Ran 10 crystals of two elements in CP2K with PBE. The table lists the resulting effective hole mass and effective electron mass. Geometry came from an earlier relaxation with PBEsol, not with the method used here. Mean atomic mass was taken from the chemical formula. No calculation involved.

```
crystal  structure  mean atomic mass (u)  hole mass (mₑ)  electron mass (mₑ)
Ta2O5         Pbam                  63.1           4.669                 0.7
NaCl     rock salt                  29.2           1.285                 0.4
SiO2        rutile                  20.0           1.281                 0.5
NaS          P-62m                  27.5           1.014                 0.4
HfO2      fluorite                  70.2           0.732                 0.8
SiC         P6_3mc                  20.0           0.632                 0.4
SiC           P3m1                  20.0           0.581                 0.3
CdS       wurtzite                  72.2           0.335                 0.1
CaTe     rock salt                  83.8           0.309                 0.3
SnC         P6_3mc                  65.4           0.301                 0.1
```

Effective hole mass runs from 0.301 mₑ for SnC up to 4.669 mₑ for Ta2O5. Sorting by effective electron mass roughly sorts by effective hole mass too. A larger effective electron mass mostly goes with a larger effective hole mass.

Compare HfO2 and NaCl. HfO2 has the larger effective electron mass, 0.8 mₑ against 0.4 mₑ. But its effective hole mass is smaller, 0.732 mₑ against 1.285 mₑ. The 3 crystals that contain oxygen average 2.227 mₑ in effective hole mass. The others average 0.637 mₑ.